Comparing change in volume per atom, gap between filled and empty levels and distance to the site's neighbours in point defects in crystals that contain oxygen

What the table holds is the change in volume per atom, gap between filled and empty levels and distance to the site's neighbours of 9 point defects in crystals that contain oxygen, and every value comes from a vdW-DF3-opt1 calculation run in Quantum ESPRESSO 7.5.

```json
[
  {"crystal": "ZrSiO4", "crystal structure": "I4_1/amd", "defect": "Hf-doped, cell of 48 atoms", "change in volume (%)": -0.197, "gap between filled and empty levels (eV)": 4.7, "mean distance to neighbours (Å)": 2.1901},
  {"crystal": "HfO2", "crystal structure": "P4_2/nmc", "defect": "Te-doped, cell of 48 atoms", "change in volume (%)": 0.907, "gap between filled and empty levels (eV)": 3.6, "mean distance to neighbours (Å)": 2.1673},
  {"crystal": "CaMoO4", "crystal structure": "I4_1/a", "defect": "Se-doped, cell of 24 atoms", "change in volume (%)": 7.897, "gap between filled and empty levels (eV)": 1.8, "mean distance to neighbours (Å)": 2.2815},
  {"crystal": "PbO", "crystal structure": "P4/nmm", "defect": "Ge-doped, cell of 32 atoms", "change in volume (%)": -2.026, "gap between filled and empty levels (eV)": 1.1, "mean distance to neighbours (Å)": 2.0665},
  {"crystal": "GeO2", "crystal structure": "rutile", "defect": "Te-doped, cell of 24 atoms", "change in volume (%)": 7.235, "gap between filled and empty levels (eV)": 0.7, "mean distance to neighbours (Å)": 2.0970},
  {"crystal": "TiO2", "crystal structure": "I4_1/amd", "defect": "Sc-doped, cell of 30 atoms", "change in volume (%)": 1.685, "gap between filled and empty levels (eV)": 0.0, "mean distance to neighbours (Å)": 2.0595},
  {"crystal": "GaInO3", "crystal structure": "P6_3/mmc", "defect": "25% Pb", "change in volume (%)": 3.041, "gap between filled and empty levels (eV)": 0.0, "mean distance to neighbours (Å)": 2.3104},
  {"crystal": "MgO", "crystal structure": "rock salt", "defect": "Y-doped, cell of 54 atoms", "change in volume (%)": 4.127, "gap between filled and empty levels (eV)": 0.0, "mean distance to neighbours (Å)": 2.2089},
  {"crystal": "Bi2S2O", "crystal structure": "P4/nmm", "defect": "12.5% P", "change in volume (%)": 0.264, "gap between filled and empty levels (eV)": 0.0, "mean distance to neighbours (Å)": 2.5944}
]
```

Knowing the change in volume per atom of one of these crystals wouldn't let us guess its gap between filled and empty levels with any confidence.